Table of crystals that contain cadmium with formation energy, volume per atom and density

This table holds formation energy, volume per atom and density of 17 crystals that contain cadmium. None of it is measured. I calculated everything with LDA in CP2K. Unlike the other columns, the mean atomic mass needs no calculation. The formula gives it.

| crystal | structure | formation energy (eV/atom) | mean atomic mass (u) | volume per atom (Å³) | density (g/cm³) |
|---|---|---|---|---|---|
| Cd4Sb2Se | P-6m2 | 0.0085 | 110.30 | 32.4 | 5.65 |
| Cd5HgTeSe5 | P3m1 | −0.4336 | 107.09 | 28.6 | 6.21 |
| ZrCdCu2Te4 | Aem2 | −0.2299 | 105.14 | 28.9 | 6.04 |
| Cd5HgSe6 | P-3m1 | −0.3886 | 103.04 | 22.0 | 7.78 |
| AlGaCdTe4 | I-4 | −0.3965 | 102.79 | 30.9 | 5.52 |
| Cd2TeS | Cm | −0.5001 | 96.12 | 28.6 | 5.58 |
| Cd2AsBr | P3m1 | −0.3609 | 94.91 | 29.6 | 5.32 |
| Cd4TeSeS2 | P4mm | −0.4311 | 90.04 | 22.2 | 6.74 |
| Zn2CdHgSe3S | Pm | −0.5250 | 89.09 | 23.8 | 6.21 |
| Mg4CdTe4Se | R-3m | −0.7460 | 79.90 | 24.9 | 5.32 |
| CdGeP2 | I-42d | −0.0890 | 61.75 | 21.6 | 4.75 |
| CdSnO3 | Cm | −1.4822 | 55.82 | 12.2 | 7.59 |
| Cd3SO6 | P2_1/m | −1.3417 | 46.53 | 12.5 | 6.16 |
| MnAlCdAgO4 | I-4 | −1.6810 | 45.77 | 13.0 | 5.86 |
| MgCdSi2P4 | I-4 | −0.3063 | 39.60 | 20.4 | 3.22 |
| KCdCClO3 | P-6m2 | −1.6552 | 35.28 | 15.7 | 3.74 |
| Mg5CdO6 | Cm | −2.4161 | 27.49 | 12.4 | 3.68 |

The formation energy ranges from −2.4161 eV/atom for Mg5CdO6 to 0.0085 eV/atom for Cd4Sb2Se. Crystals with a larger volume per atom mostly have a higher formation energy too. Compare Cd2TeS and MgCdSi2P4. The volume per atom of Cd2TeS is larger (28.6 Å³ against 20.4 Å³), but its formation energy, −0.5001 eV/atom, is lower than that of MgCdSi2P4, −0.3063 eV/atom.